# Crystals of space group Pm: shear modulus and volume per atom

This table contains 9 crystals of space group Pm. Their shear modulus and volume per atom were not taken from experiment but calculated with PBEsol in the unnamed plane-wave code. The mean atomic mass is not a calculated result but follows directly from the chemical formula.

```json
[
  {"crystal": "La2Br5Cl", "shear modulus (GPa)": 16.6, "volume per atom (Å³)": 29.49, "mean atomic mass (u)": 89},
  {"crystal": "Ca4BrClF6", "shear modulus (GPa)": 20.6, "volume per atom (Å³)": 17.10, "mean atomic mass (u)": 32},
  {"crystal": "Ga6Sb3As2P", "shear modulus (GPa)": 35.0, "volume per atom (Å³)": 25.05, "mean atomic mass (u)": 80},
  {"crystal": "AlGa2BP4", "shear modulus (GPa)": 59.8, "volume per atom (Å³)": 17.81, "mean atomic mass (u)": 38},
  {"crystal": "Si7C", "shear modulus (GPa)": 64.8, "volume per atom (Å³)": 17.15, "mean atomic mass (u)": 26},
  {"crystal": "MgGaInSnN4", "shear modulus (GPa)": 66.5, "volume per atom (Å³)": 13.62, "mean atomic mass (u)": 48},
  {"crystal": "Ni3PtSi4", "shear modulus (GPa)": 86.3, "volume per atom (Å³)": 12.60, "mean atomic mass (u)": 60},
  {"crystal": "AlGaInB5N8", "shear modulus (GPa)": 113.0, "volume per atom (Å³)": 8.21, "mean atomic mass (u)": 24},
  {"crystal": "Si5SnC6", "shear modulus (GPa)": 158.1, "volume per atom (Å³)": 11.17, "mean atomic mass (u)": 28}
]
```

The volume per atom ranges from 8.21 Å³ for AlGaInB5N8 to 29.49 Å³ for La2Br5Cl. The shear modulus and the volume per atom largely run in opposite directions: the larger the volume per atom, the lower the shear modulus in most cases. An exception to this tendency is AlGa2BP4: its volume per atom is larger than that of Ca4BrClF6 (17.81 Å³ against 17.10 Å³), yet its shear modulus is higher (59.8 GPa against 20.6 GPa).